Results table: band gap, mean nearest-neighbour distance, surface energy and electron affinity of films with (100) faces that contain oxygen

For 10 films with (100) faces that contain oxygen, the band gap, mean nearest-neighbour distance, surface energy and electron affinity were calculated in VASP at the PBE level and are listed below.

```
crystal       crystal structure    film  band gap (eV)  mean nearest-neighbour distance (Å)  surface energy (J/m²)  electron affinity (eV)
HfO2(100)                rutile  12.1 Å           4.01                                 2.03                    1.2                     3.7
HfWO4(100)                 P2_1   9.9 Å           0.28                                 2.02                    1.1                     4.3
LaAlO3(100)              I4/mcm   5.4 Å           3.55                                 1.96                    1.0                     2.1
TiSnO4(100)                Cmmm  10.0 Å           0.97                                 1.96                    1.0                     6.5
LaLuO3(100)                Pnma  12.0 Å           3.18                                 2.20                    1.0                     2.1
BeO(100)               P4_2/mnm   7.0 Å           5.70                                 1.57                    0.8                     1.2
Zn3SO2(100)                Imm2   5.2 Å           1.86                                 1.99                    0.6                     4.1
Ga2O3(100)                 C2/m  18.2 Å           2.00                                 1.89                    0.5                     5.0
InCu3O2(100)                 P2   4.6 Å           0.88                                 1.92                    0.4                     3.5
CO2(100)               P4_12_12   6.1 Å           4.98                                 1.29                   -0.7                     4.4
```

Of all entries, HfO2(100) has the highest surface energy at 1.2 J/m², while CO2(100) has the lowest at -0.7 J/m². Where mean nearest-neighbour distance is larger, surface energy is usually higher too. One exception: LaLuO3(100) has the larger mean nearest-neighbour distance (2.20 Å against 2.02 Å for HfWO4(100)), yet its surface energy (1.0 J/m²) is lower than that of HfWO4(100) (1.1 J/m²).